**Computed band gaps of crystals with the spinel structure**

Values of band gaps were calculated for 10 crystals with the spinel structure using B3LYP in VASP 6.6.1 and are tabulated here. The calculations use geometries relaxed earlier with PBEsol. No calculation is needed for the mean atomic mass, which is fixed by the formula.

| crystal | mean atomic mass (u) | band gap (eV) |
|---|---|---|
| MgAl2O4 | 20.3 | 7.597 |
| MgSc2O4 | 25.5 | 5.984 |
| MgGa2O4 | 32.5 | 5.429 |
| MgRh2O4 | 42.0 | 3.443 |
| Al2CdS4 | 42.1 | 4.004 |
| MgIn2O4 | 45.4 | 3.934 |
| Sc2CdS4 | 47.2 | 2.307 |
| Ga2CdS4 | 54.3 | 2.828 |
| In2CdS4 | 67.2 | 2.580 |
| Cr2CdSe4 | 76.0 | 1.625 |

Crystals with a higher mean atomic mass tend to have a smaller band gap, though not without exception. Al2CdS4 is an exception to this: its mean atomic mass is higher than that of MgRh2O4 (42.1 u against 42.0 u), yet its band gap is larger (4.004 eV against 3.443 eV).